All values in this table were calculated with r2SCAN, using GPAW. It covers the ionisation energy, minimum direct gap and surface energy of 12 films that contain cadmium.

| crystal | crystal structure | film | ionisation energy (eV) | minimum direct gap (eV) | surface energy (J/m²) |
|---|---|---|---|---|---|
| CdGeAs2(110) | I-42d | 8.4 Å | 5.22 | 1.009 | 0.58 |
| BaCd2P2(10-11) | P-3m1 | 3.4 Å | 3.97 | 1.558 | 0.51 |
| ZnCdHgTe3(11-20) | P3m1 | 9.0 Å | 5.41 | 1.565 | 0.21 |
| Cd2HgS3(11-20) | P3m1 | 6.2 Å | 5.97 | 1.746 | 0.42 |
| ZnCdSeS(010) | Pmc2_1 | 14.1 Å | 5.87 | 1.860 | 0.43 |
| Cd2TeS(11-20) | R3m | 6.5 Å | 5.75 | 1.887 | 0.31 |
| CdPbTeS(11-20) | R3m | 8.4 Å | 5.09 | 1.932 | 0.22 |
| CdPbSeS(10-10) | P6_3mc | 7.1 Å | 5.52 | 1.971 | 0.17 |
| CdS(10-10) | wurtzite | 7.1 Å | 6.18 | 1.982 | 0.41 |
| Cd3TeSeS(100) | Imm2 | 4.4 Å | 5.60 | 1.989 | 0.29 |
| Cd5Se2S3(010) | Cm | 6.3 Å | 6.00 | 1.999 | 0.45 |
| CdZnS2(11-20) | P3m1 | 7.9 Å | 6.38 | 2.575 | 0.39 |

- A higher ionisation energy mostly went together with a larger minimum direct gap.
- Against the tendency, Cd2HgS3(11-20) shows a higher ionisation energy than CdPbSeS(10-10) (5.97 eV vs. 5.52 eV), while its minimum direct gap is smaller (1.746 eV vs. 1.971 eV).
- The mean minimum direct gap was 1.993 eV among the 9 crystals that contain sulfur and 1.377 eV among the rest.